Table: band gap, mean nearest-neighbour distance and density of states near the Fermi level of sheets that contain selenium

You'll find 6 sheets that contain selenium listed below together with their band gap, mean nearest-neighbour distance and density of states near the Fermi level, each calculated with PW91 using GPAW.

```
crystal  band gap (eV)  mean nearest-neighbour distance (Å)  DOS within 0.2 eV of the Fermi level (states/eV per atom)
TaWSe4             0.0                                2.581                                                      0.570
NbWSe4             0.0                                2.579                                                      0.595
VWSe4              0.0                                2.521                                                      0.649
SnTeSe             0.0                                2.895                                                      0.731
ReSeS              0.0                                2.450                                                      0.752
NbSeO              0.0                                2.269                                                      1.210
```

Of all the crystals here, SnTeSe has the largest mean nearest-neighbour distance (2.895 Å) and NbSeO the smallest (2.269 Å). If you compare two crystals, the one with the higher density of states near the Fermi level usually has the smaller mean nearest-neighbour distance. There are exceptions, such as SnTeSe compared with NbWSe4. The density of states near the Fermi level is higher for SnTeSe, at 0.731 states/eV per atom rather than 0.595 states/eV per atom, and yet the mean nearest-neighbour distance is larger, at 2.895 Å rather than 2.579 Å.